For 6 crystals of three elements, the effective electron mass, density and minimum direct gap were calculated with revPBE. The calculations were done in SIESTA 5.4.2. The table shows the results.

```
crystal  structure  electron mass (mₑ)  density (g/cm³)  minimum direct gap (eV)
InBN2         P3m1                0.15             5.79                    0.780
Ga2InP3         R3                0.08             4.08                    0.765
CaCrO4    I4_1/amd                1.49             2.93                    2.331
MgRh2O4     spinel                0.62             5.91                    1.083
LiBiO3         R-3                0.35             6.33                    0.915
HfSi3O8       P2/m                0.71             5.80                    1.778
```

Among these crystals, the density is highest for LiBiO3, with 6.33 g/cm³. It is lowest for CaCrO4, with 2.93 g/cm³. There is no obvious pattern linking the minimum direct gap to the density in these data. The minimum direct gap of InBN2 (0.780 eV) is almost equal to that of Ga2InP3 (0.765 eV). Yet the density differs clearly, with 5.79 g/cm³ for InBN2 and 4.08 g/cm³ for Ga2InP3.